# Computed minimum direct gaps for crystals of three elements

The following table gives minimum direct gaps for 15 crystals of three elements. The values were obtained with r2SCAN, as implemented in VASP. The mean atomic mass is derived from the composition and does not depend on the calculations.

| crystal | structure | mean atomic mass (u) | minimum direct gap (eV) |
|---|---|---|---|
| MgTiO3 | R-3 | 24.03 | 4.0 |
| MgTiN2 | R-3m | 25.05 | 1.7 |
| Sc2Ge2O7 | C2/m | 31.56 | 5.1 |
| YSc2N3 | Cmcm | 36.81 | 0.5 |
| Na3SbS4 | I-43m | 39.87 | 2.4 |
| CdTiO3 | cubic perovskite | 41.65 | 1.3 |
| La2Ti2O7 | Cmc2_1 | 44.14 | 3.5 |
| BaMoO4 | I4_1/a | 49.55 | 4.5 |
| MgCd3O4 | P-4m2 | 53.19 | 0.6 |
| ZnSe3C | R-3c | 62.86 | 0.6 |
| NiPbO2 | Cmcm | 74.47 | 1.0 |
| SrIF | P4/nmm | 77.84 | 5.1 |
| Na2HgSe2 | I4/mmm | 80.90 | 1.8 |
| BiOF | Pbcm | 81.33 | 3.6 |
| KBaI3 | R-3 | 111.43 | 4.7 |

No clear link between the minimum direct gap and the mean atomic mass is apparent in these data.